We start from 9 films with (0001) faces. For each of them the table gives the density of states near the Fermi level and mean nearest-neighbour distance, calculated at the PBE level with SIESTA.

| crystal | crystal structure | film | DOS within 0.2 eV of the Fermi level (states/eV per atom) | mean nearest-neighbour distance (Å) |
|---|---|---|---|---|
| Zr3Hf(0001) | P6_3/mmc | 10.2 Å | 1.52 | 3.05 |
| Cu(0001) | hcp | 12.3 Å | 0.34 | 2.55 |
| La3Y(0001) | – | 9 Å, La at the surface | 2.32 | 3.66 |
| Sc2S2O(0001) | – | 7 Å, S at the surface | 0.22 | 2.33 |
| Ag(0001) | – | 10 Å, Ag at the surface | 0.29 | 2.86 |
| Re(0001) | P6_3/mmc | 15.7 Å | 0.65 | 2.70 |
| AlAg(0001) | – | 10 Å, Al at the surface | 0.36 | 2.86 |
| MgIn2(0001) | – | 7 Å, In at the surface | 0.49 | 2.96 |
| Ti(0001) | hcp | 16.2 Å | 1.41 | 2.80 |

Compare the density of states near the Fermi level with the mean nearest-neighbour distance: where one is higher, the other is usually larger too. Re(0001) and Ag(0001) go against this. The density of states near the Fermi level is higher for Re(0001) (0.65 states/eV per atom) than for Ag(0001) (0.29 states/eV per atom), whereas the mean nearest-neighbour distance of Re(0001), 2.70 Å, is smaller than that of Ag(0001), 2.86 Å. No crystal in the table exceeds La3Y(0001) in density of states near the Fermi level (2.32 states/eV per atom), and none falls below Sc2S2O(0001) (0.22 states/eV per atom).